Computed densities of states near the Fermi level for crystals that contain indium

Using LDA in FLEUR, we calculated the densities of states near the Fermi level of 10 crystals that contain indium, and the results are collected in the table below. Each structure had first been relaxed with r2SCAN, a separate method from that used for the calculations themselves. The figure for mean atomic mass is no product of the calculations: the formula fixes it.

| crystal | mean atomic mass (u) | DOS within 0.2 eV of the Fermi level (states/eV per atom) |
|---|---|---|
| InNi4Ge3 (Im-3m) | 70.9 | 0.5 |
| Y3InP4 (Pm-3m) | 63.2 | 0.2 |
| In2AuSn2Sb (R3m) | 131.0 | 0.4 |
| CaIn2C2 (P2/m) | 58.7 | 0.3 |
| La2InNi2 (P4/mbm) | 102.0 | 0.7 |
| AlInBi2 (R3m) | 139.9 | 0.1 |
| In2O (Pn-3m) | 81.9 | 0.5 |
| InAu2 (P6_3/mmc) | 169.6 | 0.3 |
| AlInP2 (P4/mmm) | 50.9 | 0.5 |
| LuAl2InO6 (P4/mmm) | 44.0 | 0.1 |

A mean density of states near the Fermi level of 0.2 states/eV per atom for the 3 crystals that contain aluminium compares with 0.4 states/eV per atom for all the others. The mean atomic mass and the density of states near the Fermi level show no clear relation to each other here.